Listed below are the density and maximum zone-centre phonon frequency without LO shift of 13 crystals of three elements, as calculated in UPET with PET-OMAD-S.

```
crystal                density (g/cm³)  max. phonon at Γ, no LO shift (cm⁻¹)
ZnTeO4 (F-43m)                   2.623                                856.45
B5P3N2 (Imm2)                    3.190                                962.65
CaLiSn (P6_3/mmc)                3.605                                277.57
Al2AsP (Imm2)                    3.865                                283.25
Sc6As2S (C2/m)                   4.226                                388.34
Ga3AlAs4 (P-43m)                 4.881                                343.89
La2CrO6 (I-42m)                  4.883                                913.74
In6SbP5 (Cm)                     4.994                                322.11
LaAlGe (P-6m2)                   5.758                                340.12
NbMoSi4 (Cmme)                   6.023                                381.13
InBN2 (I-42d)                    6.679                                814.55
InNiSb (half-Heusler)            8.228                                159.40
GePb4C (P3m1)                    9.506                                676.77
```

The highest maximum zone-centre phonon frequency without LO shift in the table belongs to B5P3N2, at 962.65 cm⁻¹, while the lowest is that of InNiSb, at 159.40 cm⁻¹. The density does not appear to follow the maximum zone-centre phonon frequency without LO shift in any consistent way across this set of crystals.